### Data on surface energy and mean nearest-neighbour distance for films that contain silicon

For 13 films that contain silicon, the surface energy and mean nearest-neighbour distance were calculated with PET-MAD-S 1.6 using UPET and are given below.

```
crystal        crystal structure    film  surface energy (J/m²)  mean nearest-neighbour distance (Å)
W2SiC(11-20)               P-6m2   5.9 Å                    3.1                                2.198
SiO2(0001)                P3_121   9.1 Å                    2.5                                1.585
TaSi2(0001)               P6_222   8.7 Å                    2.3                                2.555
HfTaSi(010)                 Amm2   7.1 Å                    2.2                                2.641
TaWMoSi6(100)               Fmm2   4.6 Å                    2.2                                2.525
PdWSi(010)                  Pnma   5.5 Å                    2.1                                2.405
ZrTiSi2(010)              P2_1/m   7.3 Å                    2.0                                2.503
Pt2SiGe(010)              Pmc2_1  18.0 Å                    1.8                                2.420
IrSi(001)                  P2_13   4.7 Å                    1.5                                2.411
Y2AlSi2(100)                Immm   4.1 Å                    1.4                                2.622
ZnSiO3(11-20)                R-3   7.1 Å                    1.3                                1.753
NiSi(001)                  P2_13   9.0 Å                    0.9                                2.308
Si2GeC(11-20)                R3m   3.5 Å                    0.9                                1.917
```

At the extremes of mean nearest-neighbour distance lie HfTaSi(010), with 2.641 Å, and SiO2(0001), with 1.585 Å. The mean nearest-neighbour distance varies without a discernible dependence on the surface energy.